## Films that contain zirconium: work function and density of states near the Fermi level

The work function and density of states near the Fermi level given here for 7 films that contain zirconium are calculated values, obtained with LDA in CP2K. The crystal structures had previously been relaxed with PBEsol.

| crystal | crystal structure | film | work function (eV) | DOS within 0.2 eV of the Fermi level (states/eV per atom) |
|---|---|---|---|---|
| Zr3Ga2(100) | P4/mbm | 10.9 Å | 3.968 | 1.273 |
| Zr2CN(110) | P4/mmm | 4.6 Å | 2.914 | 0.355 |
| ZrTiS2(110) | P4mm | 7.4 Å | 3.543 | 0.760 |
| ZrN(10-10) | NiAs type | 11.0 Å | 3.600 | 0.393 |
| ZrSi(110) | Cmcm | 14.0 Å | 3.035 | 0.624 |
| Zr2Ga(101) | I4/mcm | 10.5 Å | 3.892 | 1.015 |
| ZrCo2Si2(100) | I4/mmm | 7.4 Å | 4.749 | 1.008 |

A general tendency is observed for the density of states near the Fermi level and the work function to rise together. One departure is seen for Zr3Ga2(100), whose density of states near the Fermi level of 1.273 states/eV per atom is higher than the 1.008 states/eV per atom of ZrCo2Si2(100), while its work function of 3.968 eV is smaller than the 4.749 eV of ZrCo2Si2(100).